The table below lists the band gaps of 10 crystals that contain phosphorus, calculated with PBEsol in VASP. The underlying structures are those obtained from an earlier relaxation with LDA. No calculation is involved in the mean atomic mass, which is fixed by the chemical formula.

```
crystal           mean atomic mass (u)  band gap (eV)
Mn2P2O7 (C2/m)                      26           1.51
Mn2P2O7 (P2_1/c)                    26           1.58
Al4AsP3 (Amm2)                      34           1.15
Al2InBP4 (R3m)                      38           0.34
WP2O6 (Cmce)                        38           0.00
Al2AsP (R3m)                        40           1.22
Ga4AsP3 (Amm2)                      56           1.20
Ru2PS2Br (P2_1)                     63           0.00
Ru2PS (Pmm2)                        66           0.00
TaFeP (Pnma)                        89           0.00
```

The band gap and the mean atomic mass show a broad tendency to run in opposite directions. Crystals with a larger band gap mostly have a lower mean atomic mass. Against this tendency, Ga4AsP3 has a larger band gap than WP2O6 (1.20 eV and 0.00 eV) but a higher mean atomic mass (56 u and 38 u).

Al2AsP and Al4AsP3 also depart from the tendency. The band gap of Al2AsP is larger (1.22 eV compared with 1.15 eV), but its mean atomic mass is higher, at 40 u against 34 u for Al4AsP3. Separating out the 3 crystals that contain arsenic gives a mean band gap of 1.19 eV for this subset and 0.49 eV for the others.